# Table of elastic constant C44, longitudinal speed of sound, transverse speed of sound and elastic constant C12 for crystals that contain platinum

The table lists the calculated elastic constant C44, longitudinal speed of sound, transverse speed of sound and elastic constant C12 of 11 crystals that contain platinum, obtained with LDA in the unnamed plane-wave code.

```
crystal,C44 (GPa),longitudinal speed of sound (km/s),transverse speed of sound (km/s),C12 (GPa)
PtGeAs (half-Heusler),22.73,4.1,1.604,120.29
ThPt3 (Cu3Au type),53.07,3.9,1.716,173.47
TaPt3 (Cu3Au type),84.57,4.5,2.017,248.49
Ti2Pt2SiGe (P-4m2),93.71,5.3,2.694,104.94
NbPt3 (Cu3Au type),104.26,4.8,2.254,240.95
CoPt7 (Fm-3m),113.34,4.5,2.141,248.46
LiPt7 (Fm-3m),122.26,4.5,2.247,221.88
Mn4Co3Pt (P4/mmm),136.01,5.5,2.826,128.30
FeNiPt2 (P4/mmm),138.50,5.0,2.623,213.89
VPt3 (Cu3Au type),161.54,5.0,2.653,229.63
TiPt3 (Cu3Au type),162.48,5.0,2.687,221.44
```

The elastic constant C44 ranges from 22.73 GPa for PtGeAs to 162.48 GPa for TiPt3. Crystals with a higher elastic constant C44 generally have a higher transverse speed of sound. Although the elastic constant C44 of LiPt7 is higher than that of Ti2Pt2SiGe (122.26 GPa against 93.71 GPa), its transverse speed of sound is lower (2.247 km/s against 2.694 km/s). In the series VPt3 161.54 GPa, NbPt3 104.26 GPa, TaPt3 84.57 GPa, where one element moves down a group of the periodic table, the elastic constant C44 falls at each step.